For 9 crystals of space group P6/mmm that contain ruthenium, the net spin moment per atom, density and mean nearest-neighbour distance were calculated with PBEsol using VASP 6.6.1, and the results are gathered in the following table. Unlike the other columns, the mean atomic mass is not calculated but simply follows from the formula of each crystal.

```
crystal     net moment per atom (μB)  density (g/cm³)  mean nearest-neighbour distance (Å)  mean atomic mass (u)
YIn2Ru3                         0.28            9.130                               2.7657                103.63
YRu3Sn2                         0.09            9.171                               2.7348                104.92
EuYAl6Ru4                       0.60            6.566                               2.6390                 67.25
LaEuAl6Ru4                      0.58            6.791                               2.6542                 71.42
LaRu3Pb2                        0.10           11.522                               2.8075                142.75
EuAl3Ru2                        1.15            6.973                               2.6470                 72.51
LaYRu6Sn4                       0.11            9.383                               2.7452                109.09
SmRu3Si2                        0.80            8.817                               2.5409                 84.96
YRu3Pb2                         0.11           11.179                               2.7887                134.42
```

Of all the crystals listed, EuAl3Ru2 shows the largest net spin moment per atom (1.15 μB), while the smallest net spin moment per atom belongs to YRu3Sn2 (0.09 μB). In most cases, a crystal whose density is higher than that of another has the smaller net spin moment per atom of the two, though some pairs depart from this pattern.

The comparison between EuAl3Ru2 and EuYAl6Ru4 does not fit this picture. The density of EuAl3Ru2 is 6.973 g/cm³, higher than the 6.566 g/cm³ of EuYAl6Ru4, but the net spin moment per atom of EuAl3Ru2 is larger, at 1.15 μB compared with 0.60 μB. The 3 crystals that contain europium have a mean net spin moment per atom of 0.78 μB, while the remaining ones have a mean of 0.25 μB.